**Distance to the site's neighbours and change in volume per atom for a set of indium-doped crystals**

For 7 indium-doped crystals, we calculated the distance to the site's neighbours and change in volume per atom with PBEsol as implemented in the unnamed code.

| crystal | crystal structure | defect | mean distance to neighbours (Å) | change in volume (%) |
|---|---|---|---|---|
| NbN | NiAs type | In-doped, cell of 36 atoms | 2.3058 | 1.198 |
| CoSi2 | fluorite | In-doped, cell of 48 atoms | 2.6162 | 3.161 |
| NiSi2 | fluorite | In-doped, cell of 48 atoms | 2.6232 | 3.935 |
| AlNi | CsCl type | In-doped, cell of 32 atoms | 2.6628 | 3.599 |
| Ag | fcc | In-doped, cell of 27 atoms | 2.8935 | 1.098 |
| Au | fcc | In-doped, cell of 27 atoms | 2.8982 | 0.831 |
| Pb2TeSe | C2/m | In-doped, cell of 36 atoms | 3.0762 | -0.812 |

A larger distance to the site's neighbours generally goes with a smaller change in volume per atom, although not in every case. In-doped NiSi2 and In-doped NbN run against this tendency. In-doped NiSi2 has the larger distance to the site's neighbours of the two (2.6232 Å against 2.3058 Å), yet its change in volume per atom is larger (3.935 % against 1.198 %). The largest distance to the site's neighbours in the table belongs to In-doped Pb2TeSe, at 3.0762 Å, and the smallest distance to the site's neighbours to In-doped NbN, at 2.3058 Å.